# Crystals of space group R3 that contain oxygen: lattice parameter a and net spin moment per atom

Listed are 9 crystals of space group R3 that contain oxygen with their lattice parameter a and net spin moment per atom, all computed at the PBE level in SIESTA 5.4.2.

```
crystal,a (Å),net moment per atom (μB)
Sc2TiBiO6,5.51,0.1
Ti3VO6,5.07,0.1
VIr3O6,5.26,0.2
Ti2CrNiO6,5.05,0.4
TiFe2BiO6,5.36,0.0
LaFeBi2O6,5.98,0.5
Ti2ZnNiO6,5.10,0.2
TiAl3O6,4.93,0.1
Ti2FeNiO6,5.09,0.6
```

No clear link between net spin moment per atom and lattice parameter a appears here. Averaged over the 3 crystals that contain bismuth, the lattice parameter a is 5.62 Å. Over the others it is 5.08 Å.